The net spin moment per atom, density of states near the Fermi level and degree of spin polarisation near the Fermi level of crystals of space group P-6m2

For this comparison I took 6 crystals of space group P-6m2 and calculated their net spin moment per atom, density of states near the Fermi level and degree of spin polarisation near the Fermi level with BLYP, using SIESTA. The atomic positions and cells had been relaxed with PBEsol before I ran these calculations. The mean atomic mass in the table follows from the formula alone, not from any calculation.

| crystal | net moment per atom (μB) | DOS within 0.2 eV of the Fermi level (states/eV per atom) | degree of spin polarisation (%) | mean atomic mass (u) |
|---|---|---|---|---|
| Co6NiPt | 1.349 | 0.69 | 52.83 | 75.9 |
| Fe6NiPt | 0.833 | 1.51 | 51.03 | 73.6 |
| Ca3VAs2C | 0.319 | 0.57 | 17.37 | 47.6 |
| Sc7V | 0.208 | 1.93 | 8.53 | 45.7 |
| Zr7V | 0.165 | 0.99 | 6.32 | 86.2 |
| NiPtRh6 | 0.314 | 1.72 | 2.69 | 108.9 |

Crystals with a larger net spin moment per atom mostly turn out to have a higher degree of spin polarisation near the Fermi level as well. The tendency does not hold for NiPtRh6 compared with Sc7V. Although the net spin moment per atom of NiPtRh6 is larger (0.314 μB against 0.208 μB), its degree of spin polarisation near the Fermi level, 2.69 %, is lower than the 8.53 % of Sc7V. If I separate the 3 crystals that contain vanadium from the others, their mean net spin moment per atom comes to 0.231 μB, compared with 0.832 μB. Of all the crystals in the table, Co6NiPt has the largest net spin moment per atom, 1.349 μB. The smallest net spin moment per atom, 0.165 μB, belongs to Zr7V.